The table below lists lattice parameter c and maximum zone-centre phonon frequency without LO shift for 7 crystals of the CdI2 type, calculated with MEAM in LAMMPS.

| crystal | c (Å) | max. phonon at Γ, no LO shift (cm⁻¹) |
|---|---|---|
| Al2Ni | 6.2542 | 314.3 |
| Co2Pd | 6.1959 | 302.7 |
| CoNi2 | 6.1245 | 278.2 |
| Co2Ni | 6.1208 | 268.3 |
| MnFe2 | 2.4889 | 255.6 |
| Ni2Pd | 6.2882 | 253.9 |
| Co2Cu | 6.2527 | 246.3 |

Across these crystals, lattice parameter c and maximum zone-centre phonon frequency without LO shift vary without a clear connection. Mean lattice parameter c is 6.1969 Å for the 4 crystals that contain nickel and 4.9792 Å for the rest.